Using AM05 in SIESTA 5.4.2, we calculated the formation energy and lattice parameter a of 15 crystals of space group Pmmm, and the results are listed below. The column for mean atomic mass is taken from the formula of each crystal, not from the calculations.

| crystal | formation energy (eV/atom) | a (Å) | mean atomic mass (u) |
|---|---|---|---|
| NbV2WGe8 | -0.204 | 3.2906 | 80 |
| NbWMo2Ge8 | -0.204 | 3.3147 | 87 |
| ZrTiH2 | -0.450 | 3.0333 | 35 |
| LiLaCdP2 | -0.789 | 4.0008 | 64 |
| CsSnIBrCl | -1.350 | 4.4568 | 99 |
| Zr2TiNbN4 | -1.822 | 3.1341 | 47 |
| Hf2TiNbN4 | -1.837 | 3.1121 | 69 |
| Hf3TiN4 | -2.024 | 3.1460 | 80 |
| ZrHf3N4 | -2.044 | 3.1907 | 85 |
| Ti2GeSnO8 | -2.374 | 3.0078 | 35 |
| TiGeO4 | -2.414 | 2.9215 | 31 |
| ZrHfSiGeO8 | -2.621 | 3.0292 | 42 |
| HfSn3F10 | -2.837 | 3.7242 | 52 |
| ZrHf2SiO8 | -3.134 | 3.1097 | 50 |
| Sr3HfF10 | -4.021 | 3.7756 | 45 |

At the top end of the lattice parameter a range sits CsSnIBrCl with 4.4568 Å, and at the bottom end sits TiGeO4 with 2.9215 Å. On the whole, mean atomic mass and lattice parameter a go together here: where the mean atomic mass is higher, the lattice parameter a is usually larger too.

Counterexample: Hf2TiNbN4, mean atomic mass 69 u, lattice parameter a 3.1121 Å, against Sr3HfF10, mean atomic mass 45 u, lattice parameter a 3.7756 Å. The mean atomic mass is higher for Hf2TiNbN4, the lattice parameter a smaller. On average, the lattice parameter a is 3.0591 Å for the 6 crystals that contain titanium, and 3.5436 Å for the others.